The table holds calculated maximum atomic spin moments. It covers 12 crystals of three elements. The calculations used HSE06 in VASP. Before these calculations, the structures were relaxed with PBEsol. Unlike the other columns, the mean atomic mass follows from the formula.

```json
[
  {"crystal": "LiCrO2 (C2/m)", "max. spin moment of an atom (μB)": 2.85, "mean atomic mass (u)": 22.7},
  {"crystal": "FePO4 (Cmcm)", "max. spin moment of an atom (μB)": 4.28, "mean atomic mass (u)": 25.1},
  {"crystal": "TiMnF6 (R-3)", "max. spin moment of an atom (μB)": 4.64, "mean atomic mass (u)": 27.1},
  {"crystal": "Ni3P2O8 (P2_1/c)", "max. spin moment of an atom (μB)": 1.76, "mean atomic mass (u)": 28.2},
  {"crystal": "KNiF3 (I4/mcm)", "max. spin moment of an atom (μB)": 1.82, "mean atomic mass (u)": 31.0},
  {"crystal": "MnFeO3 (R3c)", "max. spin moment of an atom (μB)": 4.18, "mean atomic mass (u)": 31.8},
  {"crystal": "NiWO4 (P2/c)", "max. spin moment of an atom (μB)": 1.71, "mean atomic mass (u)": 51.1},
  {"crystal": "NiHgF3 (cubic perovskite)", "max. spin moment of an atom (μB)": 1.82, "mean atomic mass (u)": 63.3},
  {"crystal": "CaMn2Se3 (P-3m1)", "max. spin moment of an atom (μB)": 4.51, "mean atomic mass (u)": 64.5},
  {"crystal": "MnZnSe2 (Cm)", "max. spin moment of an atom (μB)": 4.40, "mean atomic mass (u)": 69.6},
  {"crystal": "Ba3FeN3 (P6_3/m)", "max. spin moment of an atom (μB)": 1.94, "mean atomic mass (u)": 72.8},
  {"crystal": "Cs2CrS2 (Ibam)", "max. spin moment of an atom (μB)": 3.62, "mean atomic mass (u)": 76.4}
]
```

In this table the maximum atomic spin moment and the mean atomic mass show no clear relation.